The table below lists the maximum shift of a host atom, outward shift of the neighbours, gap between filled and empty levels and defect formation energy of 18 point defects in crystals that contain tellurium, as calculated with PBEsol in VASP.

```json
[
  {"crystal": "Sb4Te5Se", "crystal structure": "–", "defect": "Sb vacancy (next to 2 Se and 4 Te), sheet, cell of 19 atoms", "max. shift of a host atom (Å)": 2.46, "mean outward shift of neighbours (Å)": -0.46, "gap between filled and empty levels (eV)": 0.00, "defect formation energy (eV)": 1.6},
  {"crystal": "Zn3Te2Se", "crystal structure": "P3m1", "defect": "Te vacancy (site 3 of 4), cell of 35 atoms", "max. shift of a host atom (Å)": 0.83, "mean outward shift of neighbours (Å)": -0.45, "gap between filled and empty levels (eV)": 0.56, "defect formation energy (eV)": 3.0},
  {"crystal": "Zn6TeSe3S2", "crystal structure": "P3m1", "defect": "S vacancy (site 1 of 2), cell of 35 atoms", "max. shift of a host atom (Å)": 0.73, "mean outward shift of neighbours (Å)": -0.20, "gap between filled and empty levels (eV)": 0.37, "defect formation energy (eV)": 3.7},
  {"crystal": "Mg2TeSe", "crystal structure": "Pmn2_1", "defect": "Se-on-Te antisite, cell of 32 atoms", "max. shift of a host atom (Å)": 0.19, "mean outward shift of neighbours (Å)": -0.17, "gap between filled and empty levels (eV)": 1.90, "defect formation energy (eV)": -0.8},
  {"crystal": "Cd5Te2SeS2", "crystal structure": "R3m", "defect": "S vacancy (site 1 of 2), cell of 29 atoms", "max. shift of a host atom (Å)": 0.77, "mean outward shift of neighbours (Å)": -0.17, "gap between filled and empty levels (eV)": 0.28, "defect formation energy (eV)": 2.7},
  {"crystal": "Cd2TeSe", "crystal structure": "P-4m2", "defect": "Cd-on-Te antisite, cell of 32 atoms", "max. shift of a host atom (Å)": 0.78, "mean outward shift of neighbours (Å)": -0.14, "gap between filled and empty levels (eV)": 0.61, "defect formation energy (eV)": 2.3},
  {"crystal": "PtSnTe2S2", "crystal structure": "Cm", "defect": "Pt vacancy, cell of 23 atoms", "max. shift of a host atom (Å)": 2.06, "mean outward shift of neighbours (Å)": -0.12, "gap between filled and empty levels (eV)": 0.00, "defect formation energy (eV)": 1.8},
  {"crystal": "Hg4Te3Se", "crystal structure": "P-43m", "defect": "Se-on-Te antisite, cell of 32 atoms", "max. shift of a host atom (Å)": 0.12, "mean outward shift of neighbours (Å)": -0.12, "gap between filled and empty levels (eV)": 0.00, "defect formation energy (eV)": -0.1},
  {"crystal": "BiSb3Te6", "crystal structure": "–", "defect": "Te vacancy (site 5 of 6), sheet, cell of 19 atoms", "max. shift of a host atom (Å)": 0.24, "mean outward shift of neighbours (Å)": -0.09, "gap between filled and empty levels (eV)": 0.42, "defect formation energy (eV)": 1.2},
  {"crystal": "SnPb4Te3S2", "crystal structure": "R-3m", "defect": "S-on-Pb antisite (next to 6 Te), cell of 30 atoms", "max. shift of a host atom (Å)": 0.24, "mean outward shift of neighbours (Å)": -0.09, "gap between filled and empty levels (eV)": 0.27, "defect formation energy (eV)": 2.0},
  {"crystal": "BiSbTe2Se", "crystal structure": "P1", "defect": "Sb-on-Bi antisite (next to 4 Se and 2 Te), cell of 30 atoms", "max. shift of a host atom (Å)": 0.10, "mean outward shift of neighbours (Å)": -0.05, "gap between filled and empty levels (eV)": 0.09, "defect formation energy (eV)": 0.3},
  {"crystal": "Zn3Cd3Te5Se", "crystal structure": "P3m1", "defect": "Cd-on-Te antisite (site 5 of 5), cell of 36 atoms", "max. shift of a host atom (Å)": 0.87, "mean outward shift of neighbours (Å)": -0.05, "gap between filled and empty levels (eV)": 0.10, "defect formation energy (eV)": 2.5},
  {"crystal": "ZrHfTe2Se2", "crystal structure": "P2/m", "defect": "Zr vacancy, cell of 23 atoms", "max. shift of a host atom (Å)": 0.38, "mean outward shift of neighbours (Å)": 0.03, "gap between filled and empty levels (eV)": 0.00, "defect formation energy (eV)": 5.2},
  {"crystal": "Zn2Cd2TeSe2S", "crystal structure": "P3m1", "defect": "Cd-on-Te antisite, cell of 32 atoms", "max. shift of a host atom (Å)": 0.09, "mean outward shift of neighbours (Å)": 0.06, "gap between filled and empty levels (eV)": 0.03, "defect formation energy (eV)": 3.0},
  {"crystal": "BiSbTe3", "crystal structure": "–", "defect": "Bi-on-Sb antisite, sheet, cell of 20 atoms", "max. shift of a host atom (Å)": 0.09, "mean outward shift of neighbours (Å)": 0.06, "gap between filled and empty levels (eV)": 0.85, "defect formation energy (eV)": -0.2},
  {"crystal": "Mg4TeSeS2", "crystal structure": "Cmmm", "defect": "S vacancy, cell of 31 atoms", "max. shift of a host atom (Å)": 0.16, "mean outward shift of neighbours (Å)": 0.08, "gap between filled and empty levels (eV)": 0.00, "defect formation energy (eV)": 4.1},
  {"crystal": "ZnCd2HgTe4", "crystal structure": "P3m1", "defect": "Hg-on-Zn antisite, cell of 32 atoms", "max. shift of a host atom (Å)": 0.14, "mean outward shift of neighbours (Å)": 0.13, "gap between filled and empty levels (eV)": 0.14, "defect formation energy (eV)": 0.4},
  {"crystal": "ZnCd3Te4", "crystal structure": "P-43m", "defect": "Cd-on-Zn antisite, cell of 32 atoms", "max. shift of a host atom (Å)": 0.15, "mean outward shift of neighbours (Å)": 0.15, "gap between filled and empty levels (eV)": 0.76, "defect formation energy (eV)": 0.0}
]
```

Of the crystals in the table, the Cd-on-Zn antisite in ZnCd3Te4 has the largest outward shift of the neighbours, at 0.15 Å, and the Sb vacancy in Sb4Te5Se the smallest, at -0.46 Å. Crystals with a larger maximum shift of a host atom tend to have a smaller outward shift of the neighbours, although the relation is not strict.

One departure from the trend concerns the Cd-on-Te antisite in Zn3Cd3Te5Se and the Se-on-Te antisite in Mg2TeSe. With a maximum shift of a host atom of 0.87 Å, the Cd-on-Te antisite in Zn3Cd3Te5Se lies above the Se-on-Te antisite in Mg2TeSe at 0.19 Å, but its outward shift of the neighbours, -0.05 Å, is larger than that of the Se-on-Te antisite in Mg2TeSe, -0.17 Å. Another exception concerns the Zr vacancy in ZrHfTe2Se2 and the Se-on-Te antisite in Hg4Te3Se. With a maximum shift of a host atom of 0.38 Å, the Zr vacancy in ZrHfTe2Se2 exceeds the Se-on-Te antisite in Hg4Te3Se (0.12 Å) in this respect, but its outward shift of the neighbours (0.03 Å) is larger than that of the Se-on-Te antisite in Hg4Te3Se (-0.12 Å). The defect energies are stated for neutral defects, with atoms exchanged with the pure elements.